The following table holds calculated values of the work function and energy above the bulk for 11 sheets that contain zirconium. The calculations were done with PBE+D3(BJ) in VASP.

```
crystal              form  work function (eV)  energy above the bulk (J/m²)
ZrPbPBr          2 layers                4.23                         0.429
ZrTaS4           2 layers                5.25                         0.524
Zr3TaTe8         2 layers                4.70                         0.618
ZrMo2S6      single layer                5.94                         0.537
ZrHf2Nb2S10      2 layers                5.69                         0.504
ZrTi2SnTe8       2 layers                4.96                         0.544
ZrTe5        single layer                4.34                         0.366
ZrSnSe4          4 layers                5.83                         0.417
ZrTe2            5 layers                4.86                         0.617
ZrTiSe4          4 layers                5.35                         0.542
ZrMoSe4          2 layers                5.63                         0.575
```

Of all crystals listed, ZrMo2S6 has the largest work function, at 5.94 eV, and ZrPbPBr the smallest, at 4.23 eV. No clear relation between the energy above the bulk and the work function can be seen in this table. A mean work function of 4.71 eV is found for the 4 crystals that contain tellurium, compared with 5.42 eV for the rest.